For 11 crystals that contain thallium, we calculated the band gap, shortest interatomic distance and density with PBEsol in the unnamed plane-wave code, and the results are gathered in the table below.

| crystal | band gap (eV) | shortest distance (Å) | density (g/cm³) |
|---|---|---|---|
| LiScTl2Cl6 (Fm-3m) | 3.72 | 2.455 | 4.6 |
| Rb2LiTlF6 (Fm-3m) | 3.57 | 2.080 | 5.4 |
| TlBr (zinc blende) | 2.76 | 3.166 | 4.8 |
| Rb2TlRhF6 (Fm-3m) | 1.89 | 1.981 | 5.3 |
| Tl3VSe4 (I-43m) | 1.52 | 2.275 | 7.2 |
| Cs2AlTlH6 (Fm-3m) | 0.82 | 1.788 | 5.1 |
| Tl2HgSiSe4 (I-42m) | 0.64 | 2.307 | 7.6 |
| TlBiTe2 (R-3m) | 0.20 | 3.140 | 8.2 |
| ZrTlCuSe3 (Cmcm) | 0.19 | 2.399 | 7.2 |
| TlBiS2 (R-3m) | 0.15 | 2.830 | 7.6 |
| Tl5Te3 (I4/mcm) | 0.00 | 3.152 | 9.5 |

Crystals with a larger band gap mostly have a lower density, although this is a tendency rather than a strict rule. Not every pair follows this. Although Rb2LiTlF6 has a larger band gap than Cs2AlTlH6 (3.57 eV against 0.82 eV), its density is higher (5.4 g/cm³ against 5.1 g/cm³).

As a rule, band gaps from PBEsol come out smaller than those found by measurement.